# Calculated density and formation energy of crystals that contain strontium

Below are the density and formation energy of 15 crystals that contain strontium. All values come from MACE-MPA-0 calculations run in MACE.

```json
[
  {"crystal": "SrMnPb2 (I4/mmm)", "density (g/cm³)": 7.54, "formation energy (eV/atom)": -0.0231},
  {"crystal": "SrCo2AsP (Pmmn)", "density (g/cm³)": 5.91, "formation energy (eV/atom)": -0.7393},
  {"crystal": "SrCaCu2Se4 (P4/mmm)", "density (g/cm³)": 4.89, "formation energy (eV/atom)": -0.9510},
  {"crystal": "Sr8Au5Pt3As8 (Amm2)", "density (g/cm³)": 8.01, "formation energy (eV/atom)": -0.9669},
  {"crystal": "BaSrPI (R3m)", "density (g/cm³)": 4.22, "formation energy (eV/atom)": -1.4933},
  {"crystal": "SrCuSnO4 (I4mm)", "density (g/cm³)": 6.11, "formation energy (eV/atom)": -1.6367},
  {"crystal": "Sr2PtTeO6 (I4/m)", "density (g/cm³)": 7.02, "formation energy (eV/atom)": -1.8015},
  {"crystal": "SrZnSO (Cmcm)", "density (g/cm³)": 4.61, "formation energy (eV/atom)": -1.8541},
  {"crystal": "SrCaRu2O6 (P4/nbm)", "density (g/cm³)": 5.79, "formation energy (eV/atom)": -1.9127},
  {"crystal": "Sr2CuCl2O2 (I4/mmm)", "density (g/cm³)": 4.40, "formation energy (eV/atom)": -2.2153},
  {"crystal": "SrSnO3 (Cmcm)", "density (g/cm³)": 6.14, "formation energy (eV/atom)": -2.3191},
  {"crystal": "SrTi2PbO6 (I-42m)", "density (g/cm³)": 6.51, "formation energy (eV/atom)": -2.8767},
  {"crystal": "BaSrZrTiO6 (P4_2/mmc)", "density (g/cm³)": 5.52, "formation energy (eV/atom)": -3.3079},
  {"crystal": "Sr4ZrHf2NbO12 (I4/mmm)", "density (g/cm³)": 6.34, "formation energy (eV/atom)": -3.3289},
  {"crystal": "BaSrHfTiO6 (P4/nmm)", "density (g/cm³)": 6.65, "formation energy (eV/atom)": -3.3753}
]
```

The highest density in the table belongs to Sr8Au5Pt3As8 (8.01 g/cm³), and the lowest to BaSrPI (4.22 g/cm³). We see no clear link between the density and the formation energy for these crystals. The mean density is 5.13 g/cm³ for the group of 3 crystals that contain copper, against 6.19 g/cm³ outside that group.